## Comparing densities of states near the Fermi level across crystals of space group Pm-3n

Below are 13 crystals of space group Pm-3n. Their densities of states near the Fermi level come from calculations with PBEsol, run in FLEUR. The crystal structures were relaxed beforehand with r2SCAN, a different method from the one used for these values. The mean atomic mass is not a calculated result. It follows directly from the formula of each crystal.

```json
[
  {"crystal": "GaMo3", "DOS within 0.2 eV of the Fermi level (states/eV per atom)": 0.5, "mean atomic mass (u)": 89},
  {"crystal": "Nb3Ir", "DOS within 0.2 eV of the Fermi level (states/eV per atom)": 0.7, "mean atomic mass (u)": 118},
  {"crystal": "V3Sb", "DOS within 0.2 eV of the Fermi level (states/eV per atom)": 0.7, "mean atomic mass (u)": 69},
  {"crystal": "Ti3Hg", "DOS within 0.2 eV of the Fermi level (states/eV per atom)": 0.9, "mean atomic mass (u)": 86},
  {"crystal": "Ti3Au", "DOS within 0.2 eV of the Fermi level (states/eV per atom)": 1.0, "mean atomic mass (u)": 85},
  {"crystal": "NiMo3", "DOS within 0.2 eV of the Fermi level (states/eV per atom)": 1.1, "mean atomic mass (u)": 87},
  {"crystal": "Ta3Pd", "DOS within 0.2 eV of the Fermi level (states/eV per atom)": 1.1, "mean atomic mass (u)": 162},
  {"crystal": "Ta3Pt", "DOS within 0.2 eV of the Fermi level (states/eV per atom)": 1.2, "mean atomic mass (u)": 184},
  {"crystal": "Ti3Pt", "DOS within 0.2 eV of the Fermi level (states/eV per atom)": 1.2, "mean atomic mass (u)": 85},
  {"crystal": "Nb3Ga", "DOS within 0.2 eV of the Fermi level (states/eV per atom)": 1.5, "mean atomic mass (u)": 87},
  {"crystal": "V3Pb", "DOS within 0.2 eV of the Fermi level (states/eV per atom)": 1.5, "mean atomic mass (u)": 90},
  {"crystal": "Nb3Al", "DOS within 0.2 eV of the Fermi level (states/eV per atom)": 1.6, "mean atomic mass (u)": 76},
  {"crystal": "Nb3In", "DOS within 0.2 eV of the Fermi level (states/eV per atom)": 1.6, "mean atomic mass (u)": 98}
]
```

- The series Nb3Al 1.6 states/eV per atom, Nb3Ga 1.5 states/eV per atom, Nb3In 1.6 states/eV per atom follows one element down its group. The density of states near the Fermi level does not rise or fall throughout.
- The density of states near the Fermi level does not follow the mean atomic mass in any obvious way. Neither one rises or falls with the other across the table.
- Although Ti3Hg and Nb3Ga agree closely in mean atomic mass (86 u against 87 u), they differ clearly in density of states near the Fermi level. The values are 0.9 states/eV per atom and 1.5 states/eV per atom.
- For the density of states near the Fermi level, a mean of 1.4 states/eV per atom holds for the 4 crystals that contain niobium, and a mean of 1.0 states/eV per atom for the others.